# The band gaps of crystals of four elements

In the table below are the band gaps of 6 crystals of four elements. These values were not taken from elsewhere but calculated by us with LDA in CP2K. The structures used here were relaxed beforehand with PBEsol. The mean atomic mass in the table is not a result of the calculations but follows directly from the formula.

| crystal | structure | mean atomic mass (u) | band gap (eV) |
|---|---|---|---|
| MnCoBi2O6 | P4mm | 63 | 0.00 |
| La2AlBiO6 | P4/mmm | 61 | 0.00 |
| AlGaHgO4 | R3m | 52 | 0.47 |
| LaAl2BiO6 | P4_2/mcm | 50 | 2.64 |
| Al8Sb3AsP4 | R3m | 49 | 0.50 |
| NaAs3H2O9 | P-1 | 26 | 2.64 |

There is a general tendency for the mean atomic mass to be lower where the band gap is larger, even if not every crystal follows it. The comparison between LaAl2BiO6 and Al8Sb3AsP4 runs the other way. Although the band gap of LaAl2BiO6 is larger, at 2.64 eV against 0.50 eV, its mean atomic mass is higher, at 50 u against 49 u. The calculations do not establish that all of these crystals can be made, and some of them are purely hypothetical.